Below you will find 8 crystals of space group P2_1/c, each with its density and maximum zone-centre phonon frequency without LO shift as calculated in SevenNet with SevenNet-0+D3(BJ).

```
crystal    density (g/cm³)  max. phonon at Γ, no LO shift (cm⁻¹)
YScAl2O6               4.1                                   820
ScAl2InO6              4.7                                   781
LuScAl2O6              5.6                                   803
ScAl2BiO6              5.6                                   809
CaLa2ZrO6              5.8                                   654
ZnSnN2                 6.2                                   637
La2ZrPbO6              6.8                                   665
TiSnPb2O6              8.7                                   746
```

TiSnPb2O6 has the highest density in the table, at 8.7 g/cm³. The lowest density belongs to YScAl2O6, at 4.1 g/cm³. On the whole, the maximum zone-centre phonon frequency without LO shift goes down as the density goes up: where the density is higher, the maximum zone-centre phonon frequency without LO shift is mostly lower. Compare TiSnPb2O6 with CaLa2ZrO6: the density is 8.7 g/cm³ for TiSnPb2O6 and 5.8 g/cm³ for CaLa2ZrO6, so TiSnPb2O6 has the higher density. Even so, its maximum zone-centre phonon frequency without LO shift of 746 cm⁻¹ is higher than the 654 cm⁻¹ of CaLa2ZrO6. The 4 crystals that contain scandium have a mean density of 5.0 g/cm³, the others one of 6.9 g/cm³.